Results for crystals that contain silver: density and Poisson's ratio

Below are 12 crystals that contain silver. Their density and Poisson's ratio come from calculations with MACE-MPA-0, run in MACE 0.3.16.

| crystal | density (g/cm³) | Poisson's ratio |
|---|---|---|
| MnAgPtPb (F-43m) | 12.64 | 0.45 |
| Ag4Hg4Pd (I4/mmm) | 12.58 | 0.42 |
| CuAg (R-3m) | 9.34 | 0.35 |
| La2Al4Ag3Pd3 (Amm2) | 7.24 | 0.30 |
| NiAg2PtSi4 (Pm) | 7.05 | 0.35 |
| NbAg3Te3Se (Ima2) | 5.50 | 0.28 |
| Cd2Cu2Ag2GeSnSe8 (C2) | 5.47 | 0.36 |
| AlInAg2Te4 (I-4) | 5.40 | 0.35 |
| Y2CuAgO4 (P-6m2) | 5.18 | 0.36 |
| MnAg2SnS4 (I-42m) | 4.49 | 0.38 |
| AlAg2BS4 (I-4) | 4.16 | 0.36 |
| Ca2GaAgTe4 (I-42m) | 4.13 | 0.41 |

The highest Poisson's ratio in this set belongs to MnAgPtPb, and the lowest Poisson's ratio belongs to NbAg3Te3Se. Their values are 0.45 and 0.28. We find no clear trend connecting density and Poisson's ratio for these crystals. NbAg3Te3Se has a density of 5.50 g/cm³ and Cd2Cu2Ag2GeSnSe8 one of 5.47 g/cm³, so the two are nearly equal in this respect. Their Poisson's ratio tells a different story: 0.28 for NbAg3Te3Se, 0.36 for Cd2Cu2Ag2GeSnSe8.